Table of formation energy and elastic constant C33 for crystals that contain hafnium

For 7 crystals that contain hafnium, the formation energy and elastic constant C33 were calculated with PBEsol, using Quantum ESPRESSO, and the results are collected in the table.

| crystal | structure | formation energy (eV/atom) | C33 (GPa) |
|---|---|---|---|
| HfO2 | P4_2/nmc | -3.5875 | 333.8 |
| ZrHfO4 | I4_1/a | -3.5742 | 329.9 |
| ZrHfN2O | I4mm | -2.2705 | 277.8 |
| Hf3TiN4 | P4/mmm | -1.9342 | 617.7 |
| HfBN2Cl | I-4m2 | -1.2674 | 303.6 |
| HfH2 | I4/mmm | -0.5989 | 184.1 |
| Hf2Hg | I4/mmm | -0.2036 | 141.8 |

As a rule, where the formation energy is higher, the elastic constant C33 is lower. The formation energy of Hf3TiN4 is higher than that of ZrHfO4, -1.9342 eV/atom compared with -3.5742 eV/atom, and still its elastic constant C33 is higher: 617.7 GPa for Hf3TiN4, 329.9 GPa for ZrHfO4. The elastic constant C33 spans from 141.8 GPa for Hf2Hg to 617.7 GPa for Hf3TiN4. A mean elastic constant C33 of 399.7 GPa is found for the 3 crystals that contain nitrogen, compared with 247.4 GPa for all others.